The numbers in this table are calculated, not measured: band gap and energy above the bulk for 11 sheets that contain lead, from rVV10 runs in Quantum ESPRESSO 7.5.

\begin{tabular}{lrrr}
\hline
crystal & form & band gap (eV) & energy above the bulk (J/m²) \\
\hline
PbBr2 & single layer & 2.67 & 0.2 \\
GePbI2Br2 & 3 layers & 1.92 & 0.3 \\
SiPbTeC & single layer & 0.50 & 0.3 \\
Ti2PbBiO6 & 2 layers & 0.00 & 0.4 \\
PbBi2Te4 & 2 layers & 0.55 & 0.4 \\
PbAs2Te2Se2 & single layer & 0.60 & 0.4 \\
SnPbO2 & single layer & 2.25 & 0.5 \\
PbO & 3 layers & 1.54 & 0.5 \\
SnPb5O6 & 2 layers & 1.48 & 0.5 \\
SnPb3O4 & 3 layers & 0.89 & 0.6 \\
CdPbTe2 & single layer & 0.00 & 0.8 \\
\hline
\end{tabular}

Splitting the table: the 4 crystals that contain tellurium average 0.41 eV in band gap, the rest 1.54 eV. We see no clear connection between energy above the bulk and band gap for these crystals.